The table lists the ionisation energy, surface energy, minimum direct gap and electron affinity of 17 films that contain germanium, calculated with PBEsol in VASP 6.6.1.

| crystal | crystal structure | film | ionisation energy (eV) | surface energy (J/m²) | minimum direct gap (eV) | electron affinity (eV) |
|---|---|---|---|---|---|---|
| SiGe5C2(11-20) | P3m1 | 9.0 Å | 4.61 | 0.648 | 0.17 | 4.4 |
| Sc2CuGeN4(11-20) | P-6m2 | 6.8 Å | 4.01 | 0.673 | 0.27 | 3.8 |
| GeBi2Te2Se2(10-11) | R-3m | 3.6 Å | 4.49 | 0.385 | 0.32 | 4.2 |
| GeSnPbC(11-20) | P3m1 | 8.1 Å | 4.52 | 0.510 | 0.48 | 4.1 |
| GeTe(11-20) | R3m | 16.6 Å | 4.68 | 0.347 | 0.60 | 4.1 |
| Sc2GeTe4(100) | I-4m2 | 8.7 Å | 4.69 | 0.360 | 0.64 | 4.2 |
| Si3GeC2(110) | C222_1 | 13.6 Å | 4.77 | 1.415 | 0.65 | 4.2 |
| Pt2GeCO2(010) | Pc | 10.8 Å | 6.24 | 0.259 | 0.69 | 5.7 |
| Ge4SnTe4S(11-20) | R3m | 8.4 Å | 4.70 | 0.323 | 0.70 | 4.1 |
| Ge2SnS3(11-20) | P3m1 | 7.7 Å | 4.74 | 0.240 | 0.97 | 3.9 |
| ZrGeO4(010) | Cmmm | 16.7 Å | 7.17 | 1.165 | 0.97 | 6.2 |
| CdGeAs2(110) | I-42d | 4.2 Å | 5.35 | 0.483 | 0.98 | 4.4 |
| CdGeP2(110) | I-42d | 10.1 Å | 5.38 | 0.710 | 1.09 | 4.5 |
| PbGeO3(001) | C2/m | 20.1 Å | 5.33 | 0.357 | 1.23 | 4.1 |
| Ti2GeSnO8(001) | Immm | 9.8 Å | 7.18 | 0.778 | 1.36 | 5.8 |
| Ge2SeS(010) | Cm | 3.8 Å | 4.96 | 0.247 | 1.44 | 4.0 |
| GeSe2(110) | I-42d | 6.1 Å | 5.71 | 0.472 | 1.46 | 4.3 |

Of all the entries, GeSe2(110) has the largest minimum direct gap, at 1.46 eV. The smallest minimum direct gap, 0.17 eV, is found for SiGe5C2(11-20). On the whole, the ionisation energy rises with the minimum direct gap.

Ge2SeS(010) and ZrGeO4(010) run against this: Ge2SeS(010) has the larger minimum direct gap (1.44 eV against 0.97 eV), yet its ionisation energy is lower, 4.96 eV against 7.17 eV. The mean minimum direct gap is 0.50 eV over the 4 crystals that contain carbon and 0.93 eV over the remainder. ZrGeO4(010) (0.97 eV) and CdGeAs2(110) (0.98 eV) differ little in minimum direct gap. Their ionisation energy, however, is 7.17 eV and 5.35 eV respectively.